**Computed transverse speed of sound, longitudinal speed of sound and elastic constant C44 of selected crystals of three elements**

For each of 14 crystals of three elements, the table lists the transverse speed of sound, longitudinal speed of sound and elastic constant C44. These are computed values, obtained with r2SCAN+rVV10 as implemented in the unnamed plane-wave code.

| crystal | structure | transverse speed of sound (km/s) | longitudinal speed of sound (km/s) | C44 (GPa) |
|---|---|---|---|---|
| MnNiO3 | R-3 | 4.430 | 8.01 | 114.6 |
| YIn2N3 | P-3m1 | 3.637 | 6.45 | 86.9 |
| SrSb2O6 | P-31m | 3.064 | 5.64 | 45.3 |
| Ge2SeS | R-3m | 3.175 | 5.16 | 72.3 |
| AlRu2Mo | Heusler | 3.236 | 6.45 | 124.9 |
| MgSiAs2 | I-42d | 2.957 | 5.49 | 47.4 |
| GaAlN2 | P-4m2 | 5.029 | 8.77 | 175.3 |
| BaHgO2 | R-3m | 1.160 | 3.18 | 2.2 |
| GaAlAs2 | P-4m2 | 3.188 | 5.52 | 59.0 |
| AgAu3O2 | R-3m | 0.753 | 2.86 | 2.6 |
| InBO3 | R-3c | 3.756 | 7.15 | 74.5 |
| ZrZnF6 | Fm-3m | 3.123 | 6.30 | 17.3 |
| CaPd5Se | P4/mmm | 2.133 | 4.47 | 44.7 |
| ZnBe3O4 | I-42m | 5.274 | 9.32 | 156.8 |

Crystals with a higher elastic constant C44 mostly have a higher transverse speed of sound as well. One exception is AlRu2Mo. Its elastic constant C44 is higher than that of InBO3 (124.9 GPa against 74.5 GPa), and still its transverse speed of sound, at 3.236 km/s, is lower than that of InBO3, at 3.756 km/s. The elastic constant C44 ranges from 2.2 GPa for BaHgO2 to 175.3 GPa for GaAlN2.